Using VASP 6.6.1, we computed the minimum direct gap and ionisation energy of 10 films with (11-20) faces at the PBEsol level. The results are listed in the table.

| crystal | crystal structure | film | minimum direct gap (eV) | ionisation energy (eV) |
|---|---|---|---|---|
| Si(11-20) | P6_3/mmc | 5.7 Å, H-capped | 2.263 | 5.202 |
| AlGaB2N4(11-20) | P3m1 | 5.7 Å | 2.069 | 5.138 |
| CaAlInO4(11-20) | R3m | 5.1 Å | 1.807 | 5.110 |
| MgZnCd3Te5(11-20) | R3m | 9.0 Å | 1.665 | 5.391 |
| AlIn2AsP2(11-20) | P3m1 | 8.2 Å | 1.437 | 5.278 |
| BaSrPI(11-20) | R3m | 9.2 Å | 1.310 | 3.289 |
| SiSn(11-20) | P3m1 | 8.5 Å, H-capped | 1.155 | 4.593 |
| Al3SbAs2(11-20) | P3m1 | 8.3 Å | 1.093 | 5.130 |
| InSb(11-20) | wurtzite | 9.2 Å | 1.067 | 4.794 |
| ScP(11-20) | P6_3/mmc | 3.7 Å | 1.004 | 5.345 |

The minimum direct gap ranges from 1.004 eV for ScP(11-20) to 2.263 eV for Si(11-20). Across the crystals listed, the ionisation energy gives no reliable indication of the minimum direct gap.